Crystals of space group R3m that contain selenium and their calculated mean nearest-neighbour distance and band gap

Listed below are the calculated mean nearest-neighbour distance and band gap of 14 crystals of space group R3m that contain selenium. The calculations were done with PBE in SIESTA. The column with the mean atomic mass contains no calculated values. These follow from the formula of each crystal.

```
crystal,mean atomic mass (u),mean nearest-neighbour distance (Å),band gap (eV)
Mg2Be2TeSe3,54,2.419,1.19
Zn4CdSe4S,72,2.460,0.85
Zn4Te2SeS,78,2.488,0.51
Cd7Se2S5,79,2.598,0.67
Cd5TeSeS3,86,2.619,0.00
SrZnTeSe,90,2.907,1.17
MgHgSe2,96,2.642,0.38
Cd4HgSe4S,100,2.636,0.25
BaZnTeSe,102,2.962,1.07
GaAuSe2,106,2.522,0.00
HgCdSe2,118,2.712,0.00
Hg5TeSeS3,131,2.644,0.00
SnPbTeSe,133,3.125,0.34
Hg4Te2SeS,146,2.688,0.00
```

The mean nearest-neighbour distance ranges from 2.419 Å for Mg2Be2TeSe3 to 3.125 Å for SnPbTeSe. Looking down the table, one sees that the mean nearest-neighbour distance mostly follows the mean atomic mass: crystals with a higher mean atomic mass usually have a larger mean nearest-neighbour distance. The trend does not hold for GaAuSe2 and SrZnTeSe. Although GaAuSe2 has the higher mean atomic mass of the two (106 u against 90 u), its mean nearest-neighbour distance is smaller than that of SrZnTeSe (2.522 Å against 2.907 Å).